## Table of crystals that contain cadmium with computed effective hole mass and mean nearest-neighbour distance

For 8 crystals that contain cadmium, we calculated effective hole mass and mean nearest-neighbour distance with r2SCAN as implemented in VASP, and the results are collected below. The mean atomic mass column is not a result of the calculations but follows from the formula.

| crystal | mean atomic mass (u) | hole mass (mₑ) | mean nearest-neighbour distance (Å) |
|---|---|---|---|
| CdPb2S3 (Immm) | 104 | 0.299 | 2.8058 |
| InCd2CuS4 (I-42m) | 66 | 0.395 | 2.3992 |
| MgCd4Se5 (I-4m2) | 87 | 0.324 | 2.6320 |
| Mg3Zn4Cd2Se9 (Cm) | 71 | 0.351 | 2.4987 |
| In2CdSe2S2 (C2) | 81 | 0.409 | 2.5281 |
| Cd6Te5S (P-4m2) | 112 | 0.228 | 2.7746 |
| Cd4TeSe3 (P-43m) | 102 | 0.215 | 2.6894 |
| In2Cd3SnO8 (Cm) | 58 | 4.671 | 2.1105 |

For the effective hole mass, the extremes are In2Cd3SnO8 (4.671 mₑ) and Cd4TeSe3 (0.215 mₑ). As a rule, crystals with a higher mean atomic mass here have a smaller effective hole mass, though not every pair follows it. The tendency does not hold for CdPb2S3 and Cd4TeSe3. The mean atomic mass is 104 u for CdPb2S3 and 102 u for Cd4TeSe3, while the effective hole mass is 0.299 mₑ and 0.215 mₑ respectively, so the effective hole mass of CdPb2S3 is larger.